## Table of band gap and effective electron mass for crystals of two elements

Below are the band gap and effective electron mass of 8 crystals of two elements. All values were calculated with RPBE using GPAW.

| crystal | structure | band gap (eV) | electron mass (mₑ) |
|---|---|---|---|
| Y2O3 | R-3c | 4.7 | 0.518 |
| TiO2 | Fd-3m | 3.2 | 0.990 |
| MgTe | zinc blende | 2.4 | 0.181 |
| SiC | wurtzite | 2.4 | 0.367 |
| ZnTe | zinc blende | 1.1 | 0.081 |
| PbTe | rock salt | 0.9 | 0.144 |
| PbS | rock salt | 0.6 | 0.174 |
| PbSe | rock salt | 0.6 | 0.146 |

The effective electron mass ranges from 0.081 mₑ for ZnTe up to 0.990 mₑ for TiO2. On the whole, the band gap follows the effective electron mass upward, although some crystals may not fit the trend. The trend does not hold for PbS compared with ZnTe. With 0.174 mₑ against 0.081 mₑ, PbS has the larger effective electron mass, but its band gap of 0.6 eV is smaller than that of ZnTe, which is 1.1 eV. For PbS 0.174 mₑ, PbSe 0.146 mₑ, PbTe 0.144 mₑ, with one element swapped for the next one down the group, the effective electron mass decreases step by step.